## The defect formation energy, outward shift of the neighbours and maximum shift of a host atom of point defects in crystals that contain barium

This table gives calculated values of the defect formation energy, outward shift of the neighbours and maximum shift of a host atom for 11 point defects in crystals that contain barium, with every calculation done in GPAW at the PBE level.

\begin{tabular}{lrrrrr}
\hline
crystal & crystal structure & defect & defect formation energy (eV) & mean outward shift of neighbours (Å) & max. shift of a host atom (Å) \\
\hline
BaAg2Se2 & I4/mmm & Ag vacancy, cell of 24 atoms & 0.56 & -0.1 & 0.19 \\
BaTaS3 & P6\_3/mmc & S vacancy, cell of 29 atoms & 2.94 & 0.2 & 0.20 \\
BaSrH4 & P4/mmm & Sr-on-Ba antisite, cell of 24 atoms & -0.14 & -0.1 & 0.09 \\
BaPbSeS & R3m & Pb vacancy, cell of 27 atoms & 3.18 & 0.2 & 0.28 \\
BaPtSi & P2\_13 & Si-on-Pt antisite, cell of 24 atoms & 1.99 & 0.0 & 0.05 \\
BaFe2S4 & I4/m & Fe vacancy, cell of 27 atoms & 3.02 & -0.1 & 0.34 \\
BaAl4 & Immm & Al vacancy (4-fold site), −3\% biaxial strain in the (100) plane, cell of 24 atoms & 0.69 & -0.1 & 0.19 \\
BaLi2Si & Pmmn & Ba vacancy, cell of 31 atoms & 2.21 & 0.0 & 0.20 \\
Ba4In2Te2S5 & P4/mbm & In vacancy, cell of 25 atoms & 4.30 & -0.2 & 0.30 \\
Ba3AlAs3 & Cmce & As-on-Al antisite, cell of 28 atoms & 1.65 & 0.1 & 0.16 \\
Ba3CaH8 & Pm-3m & Ba vacancy, cell of 47 atoms & 5.81 & 0.4 & 0.42 \\
\hline
\end{tabular}

The defect formation energy and the maximum shift of a host atom appear to be linked, since a higher defect formation energy generally comes with a larger maximum shift of a host atom in this set. The Si-on-Pt antisite in BaPtSi does not follow this trend, however: its defect formation energy is higher than that of the Ag vacancy in BaAg2Se2 (1.99 eV against 0.56 eV), yet its maximum shift of a host atom, 0.05 Å, is smaller than the 0.19 Å of the Ag vacancy in BaAg2Se2. The maximum shift of a host atom ranges from 0.05 Å for the Si-on-Pt antisite in BaPtSi, which has the smallest maximum shift of a host atom, up to 0.42 Å for the Ba vacancy in Ba3CaH8, which has the largest maximum shift of a host atom.